Table of lattice parameter a, formation energy, density and Fermi velocity for crystals of the CsCl type

Using GPAW 26.7.0 with PBE, the lattice parameter a, formation energy, density and Fermi velocity were calculated for 8 crystals of the CsCl type. The table shows the results.

| crystal | a (Å) | formation energy (eV/atom) | density (g/cm³) | mean Fermi velocity (×10⁵ m/s) |
|---|---|---|---|---|
| OsSi | 2.9582 | -0.32 | 14.0 | 8.69 |
| NaIn | 3.7809 | -0.07 | 4.2 | 10.51 |
| GaPb | 3.7235 | 0.06 | 8.9 | 13.38 |
| FePd | 3.0527 | 0.06 | 9.5 | 2.78 |
| GaBi | 3.7220 | 0.10 | 9.0 | 11.46 |
| ZrHf | 3.5568 | 0.13 | 10.0 | 3.71 |
| BiSb | 3.8910 | 0.19 | 9.3 | 12.67 |
| NbAg | 3.3054 | 0.52 | 9.2 | 3.48 |

In most cases, a crystal with a larger lattice parameter a also has a higher Fermi velocity. The tendency does not hold for NbAg and OsSi: NbAg has the larger lattice parameter a, 3.3054 Å against 2.9582 Å, but a lower Fermi velocity, 3.48 ×10⁵ m/s against 8.69 ×10⁵ m/s. At the top of the range of Fermi velocity is GaPb with 13.38 ×10⁵ m/s. At the bottom is FePd with 2.78 ×10⁵ m/s.